We calculated the density of states near the Fermi level and mean nearest-neighbour distance of 11 films with (100) faces with vdW-DF-cx, using SIESTA, and collected the results in the table.

| crystal | crystal structure | film | DOS within 0.2 eV of the Fermi level (states/eV per atom) | mean nearest-neighbour distance (Å) |
|---|---|---|---|---|
| CrO2(100) | P4_2/mnm | 11.0 Å | 0.3 | 1.8457 |
| TiIrO4(100) | Cmmm | 6.4 Å | 0.5 | 1.9038 |
| TiNbO4(100) | Cmmm | 9.9 Å | 0.4 | 1.9284 |
| HfCoNiSi2(100) | I-4m2 | 5.6 Å | 1.0 | 2.3299 |
| Ti5Co2Cu3(100) | – | 8 Å, Co at the surface | 1.1 | 2.4519 |
| ReMo2(100) | Fmmm | 6.2 Å | 0.6 | 2.5420 |
| Ti5Al2Cu3(100) | – | 8 Å, Al at the surface | 0.9 | 2.6205 |
| Ga2SbP(100) | – | 11 Å, P at the surface | 0.5 | 2.6418 |
| Ga2SbAs(100) | – | 11 Å, As at the surface | 0.4 | 2.7895 |
| GaSb(100) | – | 11 Å, Sb at the surface | 0.4 | 2.8710 |
| Li2Sn5(100) | P4/mbm | 5.1 Å | 0.4 | 2.9350 |

Among these crystals, CrO2(100) has the smallest mean nearest-neighbour distance (1.8457 Å) and Li2Sn5(100) the largest (2.9350 Å). Compare the density of states near the Fermi level and mean nearest-neighbour distance columns: no clear pattern links them.